The table below lists the formation energy, maximum zone-centre phonon frequency without LO shift, density and volume per atom of 12 crystals of space group R3m, all calculated with PET-MAD-S 1.6 in UPET.

\begin{tabular}{lrrrr}
\hline
crystal & formation energy (eV/atom) & max. phonon at Γ, no LO shift (cm⁻¹) & density (g/cm³) & volume per atom (Å³) \\
\hline
Zn3Cd4Te6Se & -0.59 & 195 & 5.6 & 31.351 \\
GeSn2Pb & 0.11 & 203 & 6.3 & 33.962 \\
MgHgTeSe & -0.76 & 249 & 5.8 & 31.115 \\
VGe2Sb & 0.26 & 256 & 6.7 & 19.751 \\
PbSb2P2I2 & 0.08 & 285 & 6.2 & 29.300 \\
Mg3Cd4Te6Se & -0.82 & 287 & 4.8 & 33.616 \\
AlIn6P7 & -0.41 & 438 & 4.4 & 24.934 \\
Si3Sn & 0.14 & 471 & 3.6 & 23.551 \\
TaGe2B & 0.27 & 500 & 9.2 & 15.196 \\
BSbAsP & 0.03 & 798 & 5.1 & 19.234 \\
AlBN2 & -1.11 & 1048 & 3.3 & 8.165 \\
InBN2 & 0.05 & 1166 & 6.0 & 10.543 \\
\hline
\end{tabular}

- The highest maximum zone-centre phonon frequency without LO shift in the table belongs to InBN2 (1166 cm⁻¹), and the lowest to Zn3Cd4Te6Se (195 cm⁻¹).
- Maximum zone-centre phonon frequency without LO shift and volume per atom broadly run against each other here: a higher maximum zone-centre phonon frequency without LO shift usually comes with a smaller volume per atom.
- Compare Mg3Cd4Te6Se and MgHgTeSe. Although Mg3Cd4Te6Se has the higher maximum zone-centre phonon frequency without LO shift (287 cm⁻¹, with 249 cm⁻¹ for MgHgTeSe), its volume per atom is larger, at 33.616 Å³ against 31.115 Å³.
- A further case: AlIn6P7 has a higher maximum zone-centre phonon frequency without LO shift than VGe2Sb (438 cm⁻¹ as opposed to 256 cm⁻¹), and yet the volume per atom of AlIn6P7, 24.934 Å³, is larger than that of VGe2Sb, 19.751 Å³.
- Splitting the table, the 4 crystals that contain boron average 878 cm⁻¹ in maximum zone-centre phonon frequency without LO shift, and the rest average 298 cm⁻¹.